Using VASP with PBE, the refractive index and effective electron mass were calculated for 11 crystals that contain oxygen, and the results are gathered in the table.

| crystal | long-wavelength refractive index | electron mass (mₑ) |
|---|---|---|
| Ca4PdO6 (R-3c) | 2.260 | 1.726 |
| TiO2 (P4_2/nmc) | 2.804 | 0.767 |
| BaNbAsO6 (P312) | 2.019 | 0.679 |
| YScO3 (R-3c) | 2.180 | 0.668 |
| K2BiSbO6 (R3) | 1.941 | 0.521 |
| Ca3ZnO4 (R-3m) | 2.040 | 0.460 |
| GeO2 (P6_222) | 1.675 | 0.381 |
| Yb4S3O (Pm-3m) | 2.249 | 0.372 |
| Ca2InAgO4 (P4/mmm) | 2.117 | 0.340 |
| K2NbSbO6 (Fm-3m) | 2.219 | 0.338 |
| YAgO2 (R-3m) | 2.333 | 0.310 |

Within this table, the effective electron mass and the refractive index show no clear relation to each other. The largest effective electron mass in the table belongs to Ca4PdO6 (1.726 mₑ), and the smallest to YAgO2 (0.310 mₑ).